### Elemental crystals: density and volume per atom

Given below: density and volume per atom of 6 elemental crystals. All values were calculated with BLYP, using VASP.

| crystal | structure | density (g/cm³) | volume per atom (Å³) |
|---|---|---|---|
| Si | Ia-3 | 2.38 | 19.56 |
| Al | bcc | 2.46 | 18.23 |
| C | bcc | 2.66 | 7.50 |
| Eu | bcc | 5.74 | 43.97 |
| Sn | C2/m | 6.38 | 30.89 |
| W | fcc | 17.83 | 17.12 |

Of all entries, W has the highest density and Si the lowest: 17.83 g/cm³ and 2.38 g/cm³. In this table, density and volume per atom show no clear relation. Density equals mean atomic mass over volume per atom. The factor 1.6605 converts u/Å³ to g/cm³.